Table of formation energy, density and volume per atom for crystals of two elements

For 11 crystals of two elements, formation energy, density and volume per atom were computed at the LDA level with the unnamed code, as listed below. The mean atomic mass is derived from the composition alone, not from the calculations.

```
crystal,formation energy (eV/atom),density (g/cm³),mean atomic mass (u),volume per atom (Å³)
AlAu (Cmmm),-0.3338,11.523,112.0,16.14
Mo3Ge (P6_3/mmc),-0.0150,10.208,90.1,14.66
NiCu3 (R-3m),-0.0033,9.749,62.3,10.62
CoGe (P2_13),-0.3305,9.429,65.8,11.59
FeNi (CsCl type),0.1422,8.969,57.3,10.60
Al2Ir (P4/mmm),-0.6599,8.258,82.1,16.50
Ti2Ag (I4/mmm),-0.0941,7.038,67.9,16.01
BaSn3 (P6_3/mmc),-0.5570,6.958,123.4,29.44
GeSn (zinc blende),0.0312,5.718,95.7,27.78
Ge3Sn (P3m1),0.0551,5.598,84.1,24.96
Si3N4 (P31c),-1.4414,3.226,20.0,10.32
```

Of all entries, BaSn3 reaches the largest volume per atom (29.44 Å³), while Si3N4 has the smallest (10.32 Å³). A higher mean atomic mass tends to go with a larger volume per atom in this set. AlAu and Ge3Sn go against this: AlAu has the higher mean atomic mass (112.0 u against 84.1 u), yet its volume per atom is smaller, 16.14 Å³ against 24.96 Å³. The 3 crystals that contain tin have a mean volume per atom of 27.39 Å³, the others one of 13.30 Å³.